We consider here 8 crystals that contain scandium, whose effective hole mass and band gap were computed with LDA in VASP and are listed in the table that follows. The calculations start from structures that had been relaxed with PBEsol. The mean atomic mass is not a result of the calculations but follows directly from the chemical formula.

| crystal | mean atomic mass (u) | hole mass (mₑ) | band gap (eV) |
|---|---|---|---|
| YScSi2O7 (C2) | 27 | 2.30 | 4.7 |
| ScInN2 (P2/m) | 47 | 0.60 | 1.5 |
| Sc3In2N5 (Immm) | 43 | 0.44 | 1.0 |
| ScInN2 (Fd-3m) | 47 | 0.63 | 1.6 |
| LaScBe2O5 (Cc) | 31 | 1.24 | 4.2 |
| Sc3Al2N5 (Immm) | 26 | 0.41 | 0.5 |
| LaLuSc2O6 (R32) | 50 | 0.80 | 3.7 |
| Sc3AlInN5 (Imm2) | 35 | 0.46 | 1.0 |

A larger effective hole mass tends to accompany a larger band gap in this table.